Point defects in crystals that contain tellurium compared by maximum gap near the Fermi level and maximum atomic spin moment

The table below lists the maximum gap near the Fermi level and maximum atomic spin moment of 9 point defects in crystals that contain tellurium, as calculated with HSE03 in VASP 6.6.1. The geometries were not optimised in this step, having previously been relaxed with PBE.

| crystal | crystal structure | defect | max. gap near the Fermi level (eV) | max. spin moment of an atom (μB) |
|---|---|---|---|---|
| MgTe | wurtzite | 5.56% P, −0.75% biaxial strain in the (0001) plane | 2.72 | 0.2 |
| CsLaZnTe3 | Cmcm | La vacancy, cell of 35 atoms | 1.24 | 0.4 |
| Bi2Sb2Te3S3 | – | Pb-doped, sheet, cell of 20 atoms | 1.21 | 0.1 |
| ZnTe | wurtzite | 5.56% Ga, +1% biaxial strain in the (0001) plane | 1.07 | 0.2 |
| GaTe | – | Ga vacancy (site 3 of 3), sheet, cell of 35 atoms | 1.03 | 0.3 |
| Mg2ZnCd3Te6 | C222 | Bi-doped, cell of 24 atoms | 0.90 | 0.3 |
| B2TeS2 | I4_1md | Sn-doped, cell of 30 atoms | 0.84 | 0.2 |
| BiSbTe3 | – | Te-on-Bi antisite, sheet, cell of 35 atoms | 0.74 | 0.1 |
| MgCdTeS | P3m1 | Cu-doped, +1% biaxial strain in the (0001) plane, cell of 36 atoms | 0.62 | 0.3 |

The table offers no clear connection between the maximum gap near the Fermi level of a crystal and its maximum atomic spin moment.